Films that contain tellurium: work function, mean nearest-neighbour distance, band gap and surface energy

The work function, mean nearest-neighbour distance, band gap and surface energy of 9 films that contain tellurium are shown below. They were computed with GPAW at the PBEsol level.

```
crystal        crystal structure    film  work function (eV)  mean nearest-neighbour distance (Å)  band gap (eV)  surface energy (J/m²)
PtTeSe(11-20)               P3m1   5.9 Å                5.08                               2.5103           0.00                  0.864
FeTe2(010)                  Pnnm   6.2 Å                4.78                               2.5114           0.00                  1.039
NiTe(10-10)            NiAs type   6.9 Å                4.55                               2.5406           0.00                  0.544
CuTe(110)              rock salt   7.6 Å                4.80                               2.6089           0.00                  0.685
ReTe2(001)                  Pa-3   6.5 Å                4.01                               2.6776           0.00                  0.283
CrTe(10-10)            NiAs type  14.0 Å                4.53                               2.7516           0.00                  0.607
ZrWTe8(110)                 P422   9.1 Å                4.05                               2.7985           0.00                  0.233
TaNbTe8(100)                P422   6.5 Å                4.71                               2.8516           0.00                  0.178
TaTe4(100)                P4/mcc  13.0 Å                4.80                               2.8699           0.00                  0.160
```

The table shows a tendency. The higher the surface energy, the smaller the mean nearest-neighbour distance, in most cases. The tendency does not hold for FeTe2(010) and PtTeSe(11-20). The surface energy of FeTe2(010) is higher: 1.039 J/m² against 0.864 J/m². But its mean nearest-neighbour distance is larger: 2.5114 Å against 2.5103 Å. The lowest surface energy is found for TaTe4(100), with 0.160 J/m². The highest is found for FeTe2(010), with 1.039 J/m².